Crystals that contain oxygen: formation energy and effective electron mass

The following table contains calculated formation energy and effective electron mass for 14 crystals that contain oxygen. The calculations used r2SCAN+rVV10 as implemented in VASP. The mean atomic mass is not a result of the calculations. It follows from the chemical formula.

```
crystal	structure	formation energy (eV/atom)	mean atomic mass (u)	electron mass (mₑ)
CuCNO	Cm	-0.31	26.4	1.35
Pb2OF2	C2/m	-2.04	93.7	0.59
NbPb2BiO6	Pmm2	-1.86	81.2	0.54
LaAlO3	cubic perovskite	-3.76	42.8	0.54
SrHfO3	P4/mbm	-3.80	62.8	0.50
MgZrO3	P4mm	-3.10	32.7	0.45
Mg5CdPb6O12	I4mm	-1.75	69.5	0.43
MgSiO3	R-3	-3.07	20.1	0.40
MgCd2Pb3O6	Imm2	-1.33	80.6	0.39
Lu2Ge2O5	P-3m1	-2.29	63.9	0.38
SrSnO3	P6_3mc	-2.28	50.9	0.36
YMgNO	P4/mmm	-2.41	35.8	0.30
CdGe2SnO7	C2	-1.82	44.4	0.27
GaInO3	Pnma	-2.02	46.5	0.21
```

Among the crystals listed, the effective electron mass gives no clear indication of the mean atomic mass. CuCNO has the largest effective electron mass in the table, 1.35 mₑ. The smallest value, 0.21 mₑ, belongs to GaInO3.